### Crystals that contain oxygen and their calculated formation energy, effective electron mass and band gap

For 7 crystals that contain oxygen, the formation energy, effective electron mass and band gap were calculated with PBE, using Quantum ESPRESSO 7.5, and are collected in the table that follows. Unlike the other columns, the mean atomic mass is not calculated but obtained from the formula of each crystal. The band gaps obtained with PBE usually fall below the measured values.

| crystal | formation energy (eV/atom) | mean atomic mass (u) | electron mass (mₑ) | band gap (eV) |
|---|---|---|---|---|
| SrCaSn2O6 (I-42m) | -2.173 | 46.1 | 0.289 | 1.80 |
| CaSc2HfO6 (P4/mmm) | -2.802 | 40.4 | 0.605 | 1.74 |
| Li2NbBiO6 (R32) | -1.864 | 41.2 | 0.606 | 1.27 |
| KBiO3 (R-3) | -1.170 | 59.2 | 0.488 | 1.22 |
| Y3GaO6 (R3) | -3.029 | 43.2 | 0.465 | 4.09 |
| LaYAl2O6 (I-42m) | -3.254 | 37.8 | 0.664 | 3.69 |
| HfTi2Pb3O9 (P4/mmm) | -2.352 | 69.3 | 0.756 | 1.68 |

The band gap and the formation energy tend to move in opposite directions: where the band gap is larger, the formation energy is mostly lower. Consider, as a counterexample, SrCaSn2O6 and CaSc2HfO6. The band gap is 1.80 eV for SrCaSn2O6 and 1.74 eV for CaSc2HfO6, whereas the formation energy is -2.173 eV/atom and -2.802 eV/atom, so the formation energy of SrCaSn2O6 is higher despite its larger band gap. Among these crystals, Y3GaO6 has the largest band gap and KBiO3 the smallest.